# Crystals that contain silicon: band gap, volume per atom and density

This page collects 7 crystals that contain silicon together with their band gap, volume per atom and density, which we calculated with PBE using ABINIT. The mean atomic mass is not a result of the calculations but follows directly from the chemical formula. As is common for PBE, the calculated band gaps are usually below the measured ones.

\begin{tabular}{lrrrrr}
\hline
crystal & structure & mean atomic mass (u) & band gap (eV) & volume per atom (Å³) & density (g/cm³) \\
\hline
SiC7 & P3m1 & 14.02 & 1.3 & 6.9 & 3.4 \\
SiGeO4 & I4\_1md & 27.45 & 2.7 & 8.9 & 5.1 \\
SiGe3O8 & Pmmm & 31.16 & 2.0 & 9.2 & 5.6 \\
NbSiC2 & P3m1 & 36.25 & 0.0 & 12.4 & 4.9 \\
SiGeSn2O8 & Cmmm & 38.84 & 1.1 & 10.7 & 6.0 \\
W2MoSi6 & C222 & 70.24 & 0.0 & 13.6 & 8.6 \\
OsSi & P2\_13 & 109.16 & 0.5 & 13.7 & 13.2 \\
\hline
\end{tabular}

As a rule of thumb for this table, a higher density goes along with a higher mean atomic mass, though not in every case. One exception to this is SiGeO4, which has a higher density than NbSiC2 (5.1 g/cm³ against 4.9 g/cm³), yet its mean atomic mass of 27.45 u is lower than the 36.25 u of NbSiC2. The comparison between NbSiC2 and SiGeO4 shows that heavier atoms do not guarantee a higher density. In NbSiC2 the volume per atom is 12.4 Å³ against 8.9 Å³, which is enough to make it the less dense crystal, as density is mean atomic mass over volume per atom.